For 9 crystals of space group P3m1, the band gap and effective hole mass were calculated with revTPSS in VASP. The values are given below. The calculations used structures previously relaxed with r2SCAN.

| crystal | band gap (eV) | hole mass (mₑ) |
|---|---|---|
| ZrSiC2 | 0.3 | 0.282 |
| Zn2Cd4Se3S3 | 0.9 | 0.328 |
| Mn2Cd4Se3S3 | 0.3 | 0.361 |
| Mg2Cd4Se3S3 | 1.3 | 0.446 |
| ZnPb2Te2Se | 0.6 | 0.574 |
| HfSiC2 | 0.8 | 0.633 |
| Cd4Pb2Se3S3 | 1.4 | 0.884 |
| TiSi2GeO8 | 4.6 | 1.886 |
| Si2GePbO8 | 1.6 | 2.729 |

The effective hole mass ranges from 0.282 mₑ for ZrSiC2 to 2.729 mₑ for Si2GePbO8. Where the effective hole mass is larger, the band gap is mostly larger too. An exception is ZnPb2Te2Se: its effective hole mass is larger than that of Zn2Cd4Se3S3 (0.574 mₑ against 0.328 mₑ), yet its band gap is smaller (0.6 eV against 0.9 eV). A mean effective hole mass of 0.519 mₑ is found for the 5 crystals that contain selenium, against 1.383 mₑ for the rest.